# Table of formation energy and mean nearest-neighbour distance for crystals of three elements

For 12 crystals of three elements, the formation energy and mean nearest-neighbour distance were calculated with PET-OMat-S using UPET, and the results are collected below. Mean atomic masses follow directly from the formulas and are not calculation results.

| crystal | mean atomic mass (u) | formation energy (eV/atom) | mean nearest-neighbour distance (Å) |
|---|---|---|---|
| HfTiSi (half-Heusler) | 84.81 | 0.4582 | 2.722 |
| Al2GaIn (Pm) | 59.63 | 0.1155 | 2.855 |
| Fe3CoNi3 (Imm2) | 57.51 | -0.0057 | 2.489 |
| Nb6SiPb (Pm-3) | 99.09 | -0.0949 | 2.616 |
| TaCo6W (P4/mmm) | 89.80 | -0.1534 | 2.532 |
| Al2Ni3Sb2 (Cm) | 67.65 | -0.3276 | 2.499 |
| Pt4Si3Ge (R3m) | 117.15 | -0.4705 | 2.506 |
| NbMnSi (P-62m) | 58.64 | -0.5923 | 2.475 |
| Cd5SeS4 (Cm) | 76.93 | -0.6399 | 2.581 |
| VMo3P4 (Pmm2) | 57.84 | -0.7149 | 2.425 |
| TaNb6N7 (R-3) | 59.75 | -0.9414 | 2.156 |
| Zr3CN2 (P2_1/m) | 52.28 | -1.5586 | 2.297 |

TaNb6N7 sits at the bottom of the mean nearest-neighbour distance range with 2.156 Å, and Al2GaIn at the top with 2.855 Å. In most cases, the higher the formation energy, the larger the mean nearest-neighbour distance. Compared with Cd5SeS4, Fe3CoNi3 has a higher formation energy (-0.0057 eV/atom versus -0.6399 eV/atom) and yet a smaller mean nearest-neighbour distance (2.489 Å versus 2.581 Å).